Mean nearest-neighbour distance and minimum direct gap of films with (101) faces

We consider 8 films with (101) faces. Their mean nearest-neighbour distance and minimum direct gap were calculated with VASP at the PBEsol level and are listed below.

```json
[
  {"crystal": "TeO2(101)", "crystal structure": "P4_32_12", "film": "8.1 Å", "mean nearest-neighbour distance (Å)": 1.91, "minimum direct gap (eV)": 2.288},
  {"crystal": "Pt3S2O(101)", "crystal structure": "–", "film": "9 Å, O at the surface", "mean nearest-neighbour distance (Å)": 2.15, "minimum direct gap (eV)": 0.278},
  {"crystal": "Bi2SeO2(101)", "crystal structure": "I4/mmm", "film": "3.7 Å", "mean nearest-neighbour distance (Å)": 2.28, "minimum direct gap (eV)": 1.970},
  {"crystal": "PtS(101)", "crystal structure": "P4_2/mmc", "film": "15.1 Å", "mean nearest-neighbour distance (Å)": 2.28, "minimum direct gap (eV)": 0.459},
  {"crystal": "ZnIn2Se4(101)", "crystal structure": "I-42m", "film": "10.2 Å", "mean nearest-neighbour distance (Å)": 2.47, "minimum direct gap (eV)": 1.076},
  {"crystal": "BaZn2As2(101)", "crystal structure": "I4/mmm", "film": "7.8 Å", "mean nearest-neighbour distance (Å)": 2.64, "minimum direct gap (eV)": 0.672},
  {"crystal": "TlS(101)", "crystal structure": "I4/mcm", "film": "5.1 Å", "mean nearest-neighbour distance (Å)": 2.67, "minimum direct gap (eV)": 1.337},
  {"crystal": "Na4SeS(101)", "crystal structure": "P4/mmm", "film": "7.7 Å", "mean nearest-neighbour distance (Å)": 2.82, "minimum direct gap (eV)": 2.215}
]
```

No clear connection between the mean nearest-neighbour distance and the minimum direct gap can be seen among these crystals. The mean nearest-neighbour distance ranges from 1.91 Å for TeO2(101) to 2.82 Å for Na4SeS(101).